**Transverse speed of sound and longitudinal speed of sound of crystals that contain carbon**

The table below lists the transverse speed of sound and longitudinal speed of sound of 10 crystals that contain carbon, calculated with PBEsol in Quantum ESPRESSO 7.5.

| crystal | transverse speed of sound (km/s) | longitudinal speed of sound (km/s) |
|---|---|---|
| Sc4CN3 (Pm-3m) | 5.8 | 9.557 |
| LiC (Immm) | 4.6 | 7.788 |
| Zr2PC (P4/mmm) | 4.4 | 7.471 |
| Sc6InSnC2 (Fm-3m) | 4.3 | 6.810 |
| Sc3SnC (Pm-3m) | 4.2 | 6.801 |
| Ga4C3 (R-3m) | 4.1 | 6.845 |
| WSiC2 (Pmc2_1) | 3.6 | 6.672 |
| ZrGeC2 (P3m1) | 3.1 | 6.320 |
| ZnNi3C (Pm-3m) | 2.9 | 6.184 |
| LiTlC (half-Heusler) | 2.5 | 4.226 |

In most cases, the crystals with the higher longitudinal speed of sound also showed the higher transverse speed of sound. Ga4C3 and Sc6InSnC2 went against this trend. Ga4C3 had the higher longitudinal speed of sound of the two (6.845 km/s against 6.810 km/s), yet its transverse speed of sound was lower: 4.1 km/s against 4.3 km/s. A mean longitudinal speed of sound of 7.723 km/s was found for the 3 crystals that contain scandium, compared with 6.501 km/s for the remainder. The longitudinal speed of sound was highest for Sc4CN3 (9.557 km/s) and lowest for LiTlC (4.226 km/s).